What follows are calculated band gaps for 13 crystals that contain tellurium. I did the calculations in VASP at the LDA level. I should mention that the geometries were relaxed beforehand with HSE06+D3. Unlike the other columns, the mean atomic mass needs no calculation. The formula determines it.

```
crystal            mean atomic mass (u)  band gap (eV)
TeH4CN2 (Pnma)                     21.5          2.595
TeH2C10O2F4 (P-1)                  18.8          2.299
TeH5C5N3 (P-1)                     16.8          1.125
PTeH2C8F3 (P-1)                    20.9          1.121
Te2C (Pnma)                        89.1          0.991
Al2Te5 (C2/m)                      98.9          0.849
Y2Bi2Te3S3 (Pm)                   107.5          0.590
AlGaTe5 (Cm)                      105.0          0.583
Al2Bi2Te3S3 (Pm)                   95.1          0.452
Ga2Te5 (C2/m)                     111.1          0.416
In2Bi2Te3S3 (Pm)                  112.7          0.410
Bi2Te3 (R-3m)                     160.2          0.305
Bi2Sb2Te3S3 (Pm)                  114.0          0.160
```

TeH4CN2 comes out on top in band gap at 2.595 eV, while Bi2Sb2Te3S3 sits at the bottom with 0.160 eV. Where the band gap is larger, the mean atomic mass is mostly lower. One case that goes against this is TeH4CN2 and TeH5C5N3: TeH4CN2 has the larger band gap of the two (2.595 eV against 1.125 eV), yet its mean atomic mass of 21.5 u is higher than the 16.8 u of TeH5C5N3. Y2Bi2Te3S3 and Al2Bi2Te3S3 likewise do not fit. Although the band gap of Y2Bi2Te3S3 is larger (0.590 eV versus 0.452 eV), Y2Bi2Te3S3 has a mean atomic mass of 107.5 u, which is higher than the 95.1 u I got for Al2Bi2Te3S3. Split by whether they contain hydrogen, the crystals give mean band gaps of 1.785 eV (those 4) and 0.528 eV (the rest).